Using the unnamed code and r2SCAN, we determined the mean nearest-neighbour distance, net spin moment per atom and density of 9 crystals that contain iron. The table summarizes these results.

```
crystal	structure	mean nearest-neighbour distance (Å)	net moment per atom (μB)	density (g/cm³)
Fe6Si2B	P-62m	2.248	1.5	6.93
FeSn	P6/mmm	2.678	1.2	7.89
BaFeO3	cubic perovskite	2.133	0.8	6.55
FeNiH4	Cmmm	1.653	0.5	4.89
KNaFeF4	I4mm	2.122	0.0	3.11
Sr2FeO3	Immm	2.163	0.7	5.16
GeFe2O4	spinel	1.875	1.1	5.60
FeSbO4	Cmmm	1.983	0.0	6.02
LiHf2FeO6	Amm2	1.944	0.5	6.29
```

Across the table, the net spin moment per atom and the density mostly increased together. The tendency did not hold for FeNiH4 compared with FeSbO4: with a larger net spin moment per atom (0.5 μB against 0.0 μB), FeNiH4 had a lower density, 4.89 g/cm³ against 6.02 g/cm³. A second deviation was observed for GeFe2O4, whose net spin moment per atom of 1.1 μB exceeded the 0.5 μB of LiHf2FeO6, and whose density of 5.60 g/cm³ was nonetheless lower than that of LiHf2FeO6 (6.29 g/cm³).